Below are the formation energy and mean nearest-neighbour distance of 6 crystals that contain strontium. They were calculated with MACE 0.3.16, using MACE-MPA-0. The mean atomic mass was not a result of the calculations. It followed directly from the formula.

| crystal | structure | mean atomic mass (u) | formation energy (eV/atom) | mean nearest-neighbour distance (Å) |
|---|---|---|---|---|
| Sr2AgSbO6 | I4/m | 50 | -1.8536 | 2.15 |
| BaSrHfSnO6 | P4/mmm | 62 | -2.9323 | 2.24 |
| Sr3Zr2HfO9 | P-3m1 | 51 | -3.4080 | 2.25 |
| Sr2Cu3Br2O4 | I4/mmm | 54 | -1.5785 | 2.31 |
| Sr6SnPbO2 | Fm-3m | 88 | -1.5407 | 2.80 |
| SrCa3 | Cu3Au type | 52 | 0.0123 | 4.01 |

SrCa3 had the highest formation energy in the table (0.0123 eV/atom), and Sr3Zr2HfO9 had the lowest formation energy (-3.4080 eV/atom). Crystals with a higher formation energy mostly had a larger mean nearest-neighbour distance as well. Against this tendency, the mean nearest-neighbour distance of Sr2AgSbO6 (2.15 Å) was smaller than that of Sr3Zr2HfO9 (2.25 Å), even though its formation energy was higher (-1.8536 eV/atom against -3.4080 eV/atom).